# Crystals that contain nitrogen: volume per atom and density

Calculations with revPBE in SIESTA provide the volume per atom and density of 21 crystals that contain nitrogen, which are given in the table below. The mean atomic mass follows from the formula and is therefore not a calculated result. Some of these crystals exist only on paper, and calculations of this kind do not show whether all of them can be made.

```
crystal              mean atomic mass (u)  volume per atom (Å³)  density (g/cm³)
Y3InN4 (Pmmm)                          55                 14.63             6.21
BN (wurtzite)                          12                  6.02             3.43
NbN (zinc blende)                      53                 13.71             6.48
Nb2SiN (P4/mmm)                        57                 14.25             6.64
ZrHfNbN3 (I4mm)                        67                 11.75             9.53
Zr3N4 (Fd-3m)                          47                 13.90             5.63
ZrNF (half-Heusler)                    41                 11.98             5.74
YSc2N3 (P-3m1)                         37                 12.79             4.78
Al8As4P3N (R3m)                        39                 21.01             3.07
ZrN (NiAs type)                        53                 12.81             6.82
ScN (rock salt)                        29                 11.67             4.19
ZrTiNbN3 (I4mm)                        46                 11.09             6.84
TaNb2N3 (C2/m)                         68                 11.03            10.26
Y2AlInN4 (Pmm2)                        47                 13.10             5.95
TaNb2VN4 (R3m)                         59                 10.48             9.38
Nb2CN (P4/mmm)                         53                 11.18             7.87
ZrSi2N4 (Pm)                           29                 12.61             3.83
InAlN2 (P3m1)                          42                 13.58             5.19
InPN2O (Cm)                            38                 14.04             4.49
Sc4AlN5 (I4/mmm)                       28                 11.17             4.12
ZnInSiN3 (Cc)                          42                 12.43             5.57
```

In this table, the density and the volume per atom show no clear relation. Dividing the mean atomic mass, in u, by the volume per atom, in Å³, and multiplying by 1.6605 gives the density in g/cm³.